**Values of distance to the site's neighbours, change in volume per atom and gap between filled and empty levels for sulfur-doped crystals**

Calculations with PBEsol in the unnamed code gave distance to the site's neighbours, change in volume per atom and gap between filled and empty levels for 19 sulfur-doped crystals. The table collects the results.

```
crystal	crystal structure	defect	mean distance to neighbours (Å)	change in volume (%)	gap between filled and empty levels (eV)
K4BrCl3	R-3m	S-doped, cell of 32 atoms	3.2166	-0.482	0.00
Ga6In2Sb3As5	P3m1	S-doped, cell of 48 atoms	2.5098	0.261	0.00
IrSb3	Im-3	S-doped, cell of 32 atoms	2.6898	-0.908	0.00
Cs3Rb3IBr2Cl3	Cmm2	S-doped, cell of 36 atoms	3.8134	-0.654	0.00
CdGeAs2	I-42d	S-doped, cell of 32 atoms	2.5440	0.208	0.00
Si2Ge3SnN8	Pm	S-doped, cell of 28 atoms	2.2864	4.298	0.00
Mg3N2	P6_3/mmc	S-doped, cell of 70 atoms	2.3403	2.927	0.00
Y3ScAl4In4N12	P3m1	S-doped, cell of 24 atoms	2.4859	4.556	0.00
Li3Bi	Fm-3m	S-doped, cell of 32 atoms	2.6967	-2.323	0.00
B3P2N	Cmc2_1	S-doped, cell of 48 atoms	1.8839	2.396	0.00
PbO2	Pa-3	S-doped, cell of 48 atoms	2.5590	1.381	0.06
PbTe	rock salt	S-doped, cell of 32 atoms	3.0942	-0.986	0.53
InAgSe2O8	C2/m	S-doped, cell of 48 atoms	2.1070	2.483	0.83
Mg2GaCuSe4	I-42m	S-doped, cell of 40 atoms	2.3765	-0.780	0.97
MgTa2O6	P4_2/mnm	S-doped, cell of 36 atoms	2.3258	3.150	2.01
Mg2GeO4	spinel	S-doped, cell of 56 atoms	2.1033	2.628	2.11
ZrHf2TiO8	C222	S-doped, cell of 48 atoms	2.4204	1.126	2.30
LaVO4	P2_1/c	S-doped, cell of 24 atoms	2.0995	3.734	2.72
YGaO3	Pnma	S-doped, cell of 40 atoms	2.4015	3.291	3.31
```

- Of the crystals in the table, S-doped Y3ScAl4In4N12 has the largest change in volume per atom, at 4.556 %. The smallest change in volume per atom belongs to S-doped Li3Bi, at -2.323 %.
- Crystals with a larger change in volume per atom mostly have a smaller distance to the site's neighbours. The rule has exceptions.
- The tendency fails for S-doped Y3ScAl4In4N12 and S-doped B3P2N. The change in volume per atom is 4.556 % for S-doped Y3ScAl4In4N12 and 2.396 % for S-doped B3P2N. The distance to the site's neighbours is 2.4859 Å for S-doped Y3ScAl4In4N12 and 1.8839 Å for S-doped B3P2N, so that of S-doped Y3ScAl4In4N12 is larger.
- The 4 crystals that contain nitrogen have a mean change in volume per atom of 3.544 %. For the others the mean is 0.809 %.